This table lists the basal-plane phonon-limited electron mobility at 300 K, c-axis phonon-limited hole mobility at 300 K and estimated Vickers hardness of 11 crystals that contain indium, which I calculated with PBEsol in Quantum ESPRESSO. Mobilities combine HSE06 bands (VASP) with GGA electron–phonon couplings (Quantum ESPRESSO).

| crystal | structure | basal-plane phonon-limited electron mobility at 300 K (cm²/(V s)) | c-axis phonon-limited hole mobility at 300 K (cm²/(V s)) | estimated Vickers hardness (GPa) |
|---|---|---|---|---|
| AlInAs2 | R3m | 1879.9 | 91 | 4.85 |
| AlInAs2 | P-4m2 | 3255.6 | 240 | 4.87 |
| AlInP2 | R3m | 278.5 | 60 | 5.74 |
| GaInP2 | R3m | 2394.7 | 93 | 6.02 |
| InBSbP | R3m | 260.4 | 340 | 7.02 |
| AlIn2N3 | P3m1 | 1545.8 | 15 | 9.68 |
| AlIn2N3 | I-4m2 | 1501.7 | 70 | 10.30 |
| Ga2InN3 | P3m1 | 1810.0 | 12 | 11.95 |
| AlGaInN3 | P3m1 | 1109.7 | 3 | 12.38 |
| Al2InBN4 | P-42m | 860.9 | 349 | 17.74 |
| InB2PN2 | I-4m2 | 278.8 | 79 | 17.83 |

I find the highest c-axis phonon-limited hole mobility at 300 K for Al2InBN4 (349 cm²/(V s)) and the lowest c-axis phonon-limited hole mobility at 300 K for AlGaInN3 (3 cm²/(V s)). Knowing the estimated Vickers hardness of a crystal in this table tells little about its c-axis phonon-limited hole mobility at 300 K. Although Al2InBN4 (17.74 GPa) and InB2PN2 (17.83 GPa) are close in estimated Vickers hardness, their c-axis phonon-limited hole mobility at 300 K differs clearly, with 349 cm²/(V s) for Al2InBN4 against 79 cm²/(V s) for InB2PN2. Of the crystals in the table, 3 contain boron. Their mean c-axis phonon-limited hole mobility at 300 K is 256 cm²/(V s), while the others average 73 cm²/(V s).